# Crystals of space group I4mm that contain oxygen, calculated transverse speed of sound and lattice parameter a

Table lists 9 crystals of space group I4mm that contain oxygen with transverse speed of sound and lattice parameter a, calculated with SevenNet-0 in SevenNet. Note on mean atomic mass: derived from the formula only.

| crystal | transverse speed of sound (km/s) | mean atomic mass (u) | a (Å) |
|---|---|---|---|
| CaLaAlO4 | 3.827 | 39 | 3.7379 |
| Sr3ZrRuO7 | 3.313 | 47 | 4.1154 |
| BaLaAlO4 | 3.045 | 52 | 3.8819 |
| Sr3ZrOsO7 | 2.991 | 55 | 4.1177 |
| SrTi2PbO6 | 2.571 | 49 | 5.5285 |
| Y4BrCl3O4 | 2.287 | 50 | 5.4198 |
| BaSrIrO4 | 2.204 | 69 | 4.0224 |
| La4Sn3PbO4 | 1.493 | 99 | 5.8629 |
| La4SnPb3O4 | 1.409 | 113 | 5.9260 |

CaLaAlO4 has the highest transverse speed of sound in the table, 3.827 km/s. La4SnPb3O4 has the lowest, 1.409 km/s. In most rows a higher mean atomic mass goes with a lower transverse speed of sound. BaLaAlO4 vs SrTi2PbO6: the mean atomic mass of BaLaAlO4 is higher (52 u vs 49 u), its transverse speed of sound higher (3.045 km/s vs 2.571 km/s). Contrary to the trend. 3 crystals contain lead. Their mean transverse speed of sound is 1.824 km/s, against 2.945 km/s for the rest.